**Mean nearest-neighbour distance, density and band gap of crystals that contain gallium**

The numbers below are calculated, not measured. They give mean nearest-neighbour distance, density and band gap for 10 crystals that contain gallium, from PBE+D3(BJ) runs in CP2K 2026.2. Keep in mind that some of these crystals exist only on paper. The calculations do not tell us whether all of them can be made.

| crystal | structure | mean nearest-neighbour distance (Å) | density (g/cm³) | band gap (eV) |
|---|---|---|---|---|
| GaHgSeS | P3m1 | 2.5006 | 5.935 | 0.000 |
| Ga2SbN | P-4m2 | 2.2110 | 5.950 | 0.000 |
| Ga2BSb3 | P3m1 | 2.4725 | 5.626 | 0.000 |
| GaIn4As3P2 | Imm2 | 2.5187 | 5.139 | 0.000 |
| Ga3InAs3P | Pm | 2.4432 | 5.082 | 0.235 |
| GaIn3P4 | Amm2 | 2.4634 | 4.586 | 0.518 |
| GaInP2 | P-4m2 | 2.4253 | 4.470 | 0.886 |
| GaAl3N4 | P-4m2 | 1.9009 | 4.002 | 3.261 |
| Al2GaN3 | Imm2 | 1.8996 | 4.239 | 3.274 |
| GaAl3N4 | P-43m | 1.9000 | 4.013 | 3.466 |

Crystals with a higher density mostly have a smaller band gap. It's a tendency, not a rule. Compare Al2GaN3 with GaAl3N4 (P-4m2). Al2GaN3 has a higher density (4.239 g/cm³ against 4.002 g/cm³). Its band gap, though, is larger: 3.274 eV against 3.261 eV.